This table summarizes calculated values of gap between filled and empty levels, outward shift of the neighbours and maximum shift of a host atom for 10 oxygen vacancies in crystals that contain oxygen. Each value comes from PBE, as implemented in the unnamed plane-wave code.

```
crystal    crystal structure                                                              defect  gap between filled and empty levels (eV)  mean outward shift of neighbours (Å)  max. shift of a host atom (Å)
Sr2TiSnO6               I4/m                           O vacancy (4-fold site), cell of 29 atoms                                     1.675                                -0.046                           0.38
InCuO2                  R-3m                                         O vacancy, cell of 27 atoms                                     1.113                                -0.400                           0.40
ZrHfSi2O8                 Pm                           O vacancy (site 4 of 8), cell of 23 atoms                                     1.720                                 0.088                           0.38
Ag2O3                   Fdd2                           O vacancy (2-fold site), cell of 29 atoms                                     0.306                                -0.132                           0.16
CsInWMoO8               P3m1                           O vacancy (site 4 of 4), cell of 35 atoms                                     2.472                                -0.491                           0.90
MnO                     R-3m                                         O vacancy, cell of 27 atoms                                     0.586                                -0.100                           0.10
CaO                   I4/mmm  O vacancy, +3% biaxial strain in the (001) plane, cell of 31 atoms                                     0.664                                 0.064                           0.08
SnO2                P4_2/nmc                                         O vacancy, cell of 23 atoms                                     1.076                                -0.237                           0.24
Sc2P3H3O9             P6_3/m                           O vacancy (2-fold site), cell of 33 atoms                                     3.046                                -0.399                           0.49
Mg2ZnCdO4                 Cm                           O vacancy (site 2 of 8), cell of 31 atoms                                     1.045                                -0.026                           0.52
```

The largest maximum shift of a host atom in the table belongs to the O vacancy in CsInWMoO8 (0.90 Å), and the smallest to the O vacancy in CaO (0.08 Å). A larger maximum shift of a host atom generally goes along with a larger gap between filled and empty levels in this set. Among the departures from this tendency is the O vacancy in Mg2ZnCdO4. Its maximum shift of a host atom of 0.52 Å exceeds the 0.38 Å of the O vacancy in ZrHfSi2O8, whereas its gap between filled and empty levels (1.045 eV) is smaller than the 1.720 eV found for the O vacancy in ZrHfSi2O8.